**Sheets that contain germanium and their calculated minimum direct gap, ionisation energy and electron affinity**

The minimum direct gap, ionisation energy and electron affinity of the 6 sheets that contain germanium in the following table are calculated values, obtained with LDA as implemented in GPAW. The calculations start from structures that had already been relaxed with rVV10.

```json
[
  {"crystal": "Al2Ge2Se5", "form": "single layer", "minimum direct gap (eV)": 0.97, "ionisation energy (eV)": 5.60, "electron affinity (eV)": 5.42},
  {"crystal": "GeSe", "form": "2 layers", "minimum direct gap (eV)": 1.02, "ionisation energy (eV)": 4.96, "electron affinity (eV)": 3.94},
  {"crystal": "Ge2SeS", "form": "4 layers", "minimum direct gap (eV)": 1.12, "ionisation energy (eV)": 5.02, "electron affinity (eV)": 3.90},
  {"crystal": "GeS", "form": "2 layers", "minimum direct gap (eV)": 1.51, "ionisation energy (eV)": 5.23, "electron affinity (eV)": 3.75},
  {"crystal": "Ge3SnI8", "form": "3 layers", "minimum direct gap (eV)": 1.86, "ionisation energy (eV)": 5.69, "electron affinity (eV)": 3.93},
  {"crystal": "GeSnF4", "form": "2 layers", "minimum direct gap (eV)": 3.95, "ionisation energy (eV)": 6.60, "electron affinity (eV)": 2.89}
]
```

In general, a larger electron affinity goes along with a smaller minimum direct gap in this set. The tendency does not hold for every pair. Ge3SnI8 has the larger electron affinity (3.93 eV against 3.90 eV for Ge2SeS), yet its minimum direct gap of 1.86 eV is larger than that of Ge2SeS, at 1.12 eV.